The table below lists the gap between filled and empty levels and maximum atomic spin moment of 9 point defects in crystals that contain oxygen, calculated with PBE in CP2K. These calculations start from structures relaxed with r2SCAN.

```
crystal,crystal structure,defect,gap between filled and empty levels (eV),max. spin moment of an atom (μB)
NaReO4,I4_1/a,"H interstitial, cell of 25 atoms",0.479,0.672
ZrHfGe2O8,I-4,"Ge vacancy (site 2 of 2), cell of 23 atoms",0.566,0.823
Na2O,antifluorite,"Na vacancy, cell of 47 atoms",0.000,0.161
SrSnB2O6,R-3,"Bi-doped, cell of 40 atoms",0.233,0.296
TaNbO5,P1,"Ti-doped, cell of 42 atoms",0.000,0.103
LaNbO4,I4_1/a,"Ca-doped, cell of 24 atoms",0.000,0.106
ZnCr2O4,I4_1/amd,"O interstitial, cell of 29 atoms",1.441,2.969
LuAl3O6,R3,"Al vacancy (site 1 of 3), cell of 39 atoms",0.551,0.545
LaCuSeO,P4/nmm,"Cu-on-Se antisite, cell of 32 atoms",0.000,0.183
```

A larger maximum atomic spin moment mostly goes with a larger gap between filled and empty levels in this table. Compare the H interstitial in NaReO4 and the Al vacancy in LuAl3O6: the maximum atomic spin moment is 0.672 μB for the H interstitial in NaReO4 and 0.545 μB for the Al vacancy in LuAl3O6, so the H interstitial in NaReO4 has the larger maximum atomic spin moment. Its gap between filled and empty levels, however, is smaller: 0.479 eV against 0.551 eV.